**Crystals that contain silicon, Poisson's ratio and Young's modulus**

For 13 crystals that contain silicon I ran PET-OMAD-S calculations in UPET to get the Poisson's ratio and Young's modulus. The values are in the table. The mean atomic mass is fixed by the formula, so it is not part of the calculated results.

| crystal | mean atomic mass (u) | Poisson's ratio | Young's modulus (GPa) |
|---|---|---|---|
| W3Mo2Si10 (C2/m) | 68 | 0.1890 | 390.41 |
| WMoSi2Ge2 (Amm2) | 80 | 0.1958 | 353.41 |
| TiV2Si6 (C222) | 35 | 0.1989 | 291.54 |
| ZrHfSi4 (P-1) | 64 | 0.2118 | 224.84 |
| BSi2As (I-42d) | 35 | 0.2162 | 180.40 |
| SiGe10Sn (Pm) | 73 | 0.2583 | 89.36 |
| LiCu2Si (Heusler) | 41 | 0.3003 | 129.78 |
| Nb2SiC (P4/mmm) | 56 | 0.3099 | 235.75 |
| Re2SiGe (P2_1) | 118 | 0.3187 | 258.07 |
| ZrWSi2 (Pmmm) | 83 | 0.3217 | 179.94 |
| Si4Ge5Pb (I-4m2) | 68 | 0.3396 | 64.56 |
| CaSi2 (P4_132) | 32 | 0.4031 | 37.63 |
| HfWSi2 (P4/mmm) | 105 | 0.4194 | 83.21 |

Where the Poisson's ratio is higher, the Young's modulus is usually lower. The rule is not strict. Compare Re2SiGe and BSi2As. The Poisson's ratio of Re2SiGe is higher (0.3187 against 0.2162), and still its Young's modulus is higher (258.07 GPa against 180.40 GPa). Nb2SiC and SiGe10Sn also go against the trend. Nb2SiC has the higher Poisson's ratio of the two (0.3099 against 0.2583), but its Young's modulus is higher than that of SiGe10Sn (235.75 GPa against 89.36 GPa).